**Results for films with (110) faces: band gap and electron affinity**

The table lists band gap and electron affinity for 8 films with (110) faces, calculated with r2SCAN in GPAW.

| crystal | crystal structure | film | band gap (eV) | electron affinity (eV) |
|---|---|---|---|---|
| NaLiSiH6(110) | F-43m | 7.5 Å | 2.182 | 2.649 |
| Ge(110) | Ia-3 | 7.4 Å, H-capped | 0.848 | 3.745 |
| HfSnS4(110) | Imma | 10.3 Å | 1.429 | 5.030 |
| Ba2CaMoO6(110) | Fm-3m | 11.8 Å | 2.342 | 2.748 |
| SnC(110) | zinc blende | 7.1 Å, H-capped | 2.435 | 2.277 |
| MgO(110) | zinc blende | 21.2 Å | 3.655 | 2.117 |
| AlAs(110) | zinc blende | 8.0 Å | 1.533 | 4.130 |
| AgGaS2(110) | I-42d | 6.1 Å | 2.363 | 3.818 |

A larger band gap is mostly accompanied by a smaller electron affinity. The tendency does not hold for AlAs(110) compared with Ge(110). Although the band gap of AlAs(110) is larger (1.533 eV against 0.848 eV), its electron affinity, 4.130 eV, is larger than the 3.745 eV of Ge(110). The comparison of AgGaS2(110) with NaLiSiH6(110) gives a further deviation. Although the band gap of AgGaS2(110) is larger (2.363 eV against 2.182 eV), the electron affinity of AgGaS2(110) is larger (3.818 eV against 2.649 eV). The largest electron affinity in the table belongs to HfSnS4(110) (5.030 eV), the smallest to MgO(110) (2.117 eV).